# Computed density and mean nearest-neighbour distance for crystals of space group P-3m1

Listed below are the density and mean nearest-neighbour distance of 8 crystals of space group P-3m1, as calculated with PET-OMAD-S+D3(BJ) in UPET 0.3.1. The mean atomic mass is not a result of the calculations but follows directly from the chemical formula.

| crystal | density (g/cm³) | mean atomic mass (u) | mean nearest-neighbour distance (Å) |
|---|---|---|---|
| MoTeS | 7.29 | 85.20 | 2.493 |
| Sc2InN3 | 6.02 | 41.13 | 2.229 |
| BaCa2F6 | 4.08 | 36.83 | 2.350 |
| K2PdC2 | 3.12 | 41.73 | 2.065 |
| La2SO2 | 5.99 | 68.38 | 2.490 |
| ZrTe2O8 | 4.12 | 43.13 | 1.874 |
| Cs2PdC2 | 4.90 | 79.25 | 2.180 |
| Mo2Se3S | 7.07 | 76.81 | 2.461 |

The density is highest for MoTeS (7.29 g/cm³) and lowest for K2PdC2 (3.12 g/cm³). Crystals with a larger mean nearest-neighbour distance tend to have a higher density as well. An exception to this tendency is provided by BaCa2F6 and Cs2PdC2: BaCa2F6 has the larger mean nearest-neighbour distance of the two (2.350 Å against 2.180 Å), yet its density (4.08 g/cm³) is lower than that of Cs2PdC2 (4.90 g/cm³). Averaged over the 3 crystals that contain sulfur, the density is 6.78 g/cm³. For the other crystals, the average is 4.45 g/cm³.